**Results for crystals of three elements: minimum direct gaps**

Calculations with mBJ, run in VASP, provide the minimum direct gaps of the 14 crystals of three elements below. A separate method, r2SCAN+rVV10, supplies the relaxed crystal structures used here. The mean atomic mass listed here derives from the formula and needs no calculation.

```
crystal  structure  mean atomic mass (u)  minimum direct gap (eV)
B2AsN        P-6m2                    28                     0.69
B2PN         P-6m2                    17                     0.75
Sn8TeS7         Cm                    81                     1.19
Ge4Se3S         Pm                    70                     1.29
HgPbSe2         Cm                   141                     1.37
MgPbSe2         Cm                    97                     1.50
CdPbSe2         Cm                   119                     1.54
ZnPbSe2         Cm                   108                     1.62
Sn8TeO7         Cm                    74                     1.69
CdSnO2        P4mm                    66                     1.77
GeSnO2        P4mm                    56                     2.21
NiPS3         C2/m                    37                     2.35
MgSnO2        P4mm                    44                     3.08
Ge2OF2        C2/m                    40                     4.11
```

In these crystals, the mean atomic mass does not follow the minimum direct gap in any clear way.